A look at crystals that contain palladium through their density and mean nearest-neighbour distance

Using MACE 0.3.16 and the MACE-MPA-0 method, we computed the density and mean nearest-neighbour distance for 11 crystals that contain palladium, and the table gathers them in one place. One column is different in kind: the mean atomic mass is simply worked out from the formula of each crystal.

| crystal | density (g/cm³) | mean atomic mass (u) | mean nearest-neighbour distance (Å) |
|---|---|---|---|
| PdPb2 (I4/mcm) | 11.855 | 173.6 | 2.99 |
| TlAuPd2 (P4_2/mmc) | 14.220 | 153.5 | 2.85 |
| AuPd (CsCl type) | 14.928 | 151.7 | 2.80 |
| LaPd5 (P6/mmm) | 9.700 | 111.8 | 2.79 |
| Au3Pd3Ir4 (Pmmm) | 17.879 | 167.9 | 2.71 |
| PdSb (zinc blende) | 7.017 | 114.1 | 2.60 |
| Ni2Pd (CdI2 type) | 9.808 | 74.6 | 2.51 |
| Co2Ni2CuPd (P3m1) | 9.312 | 67.5 | 2.49 |
| Fe3Co3Ni2Pd (P31m) | 8.800 | 63.1 | 2.49 |
| Pd4Se (P-42_1c) | 10.440 | 100.9 | 2.49 |
| Ni5Pd (C2/m) | 9.415 | 66.6 | 2.48 |

No crystal here exceeds PdPb2 in mean nearest-neighbour distance, which reaches 2.99 Å, and none falls below Ni5Pd, at 2.48 Å. There is a general tendency in the table for a higher mean atomic mass to go along with a larger mean nearest-neighbour distance. The tendency does not hold everywhere. Compared with AuPd, Au3Pd3Ir4 has a higher mean atomic mass (167.9 u against 151.7 u) but a smaller mean nearest-neighbour distance (2.71 Å against 2.80 Å).